Elastic constant C11 and formation energy of crystals that contain oxygen

For 11 crystals that contain oxygen, the elastic constant C11 and formation energy below were calculated with SevenNet-l3i5 in SevenNet 0.13.0.

```
crystal,C11 (GPa),formation energy (eV/atom)
La3SnO (Pm-3m),86.36,-1.5546
Al2AgAuO4 (P-6m2),271.49,-1.9273
Ba2Sr2P2O (I4/mmm),98.00,-1.5696
Ti2CdGeO6 (R3),179.69,-2.2260
BaHf2SnO6 (P4/mmm),307.59,-2.8994
Cu2HgSiO4 (P-3m1),165.92,-0.6284
Rb2Zr2O5 (P4/mmm),156.71,-2.6334
Lu6AlGaO12 (R-3),282.46,-3.3776
La3YO (Pm-3m),80.28,-1.1075
Zr3O2 (R-3c),302.03,-2.0921
Sc4Ti3O12 (R-3),339.69,-3.2426
```

Cu2HgSiO4 has the highest formation energy in the table (-0.6284 eV/atom), and Lu6AlGaO12 has the lowest (-3.3776 eV/atom). Where the elastic constant C11 is higher, the formation energy is mostly lower. Al2AgAuO4 runs against this: its elastic constant C11 is higher than that of Rb2Zr2O5 (271.49 GPa against 156.71 GPa), but its formation energy is higher (-1.9273 eV/atom against -2.6334 eV/atom).